**Films that contain sulfur: band gap, ionisation energy and surface energy**

For each of 8 films that contain sulfur, band gap, ionisation energy and surface energy are given. These were obtained with PBE, run in VASP 6.6.1.

| crystal | crystal structure | film | band gap (eV) | ionisation energy (eV) | surface energy (J/m²) |
|---|---|---|---|---|---|
| BiSI(010) | Pnma | 4.2 Å | 1.91 | 6.3 | 0.13 |
| Zn2TeS(11-20) | R3m | 8.2 Å | 1.81 | 5.5 | 0.17 |
| SnPb4SeS4(100) | I4mm | 6.4 Å | 0.49 | 4.4 | 0.38 |
| In2SeS(100) | Pmn2_1 | 8.2 Å | 1.31 | 5.7 | 0.40 |
| Ga2S3(010) | Cc | 13.1 Å | 1.73 | 6.2 | 0.41 |
| LiGaS2(110) | I-42d | 8.0 Å | 2.76 | 6.3 | 0.47 |
| BaZrS3(001) | Pnma | 14.1 Å | 1.08 | 5.7 | 0.48 |
| La2SO2(11-20) | P-3m1 | 4.1 Å | 2.82 | 4.6 | 0.76 |

At 0.76 J/m², the surface energy of La2SO2(11-20) is the highest in the table. The lowest is that of BiSI(010), at 0.13 J/m². The band gap and the surface energy appear unrelated here.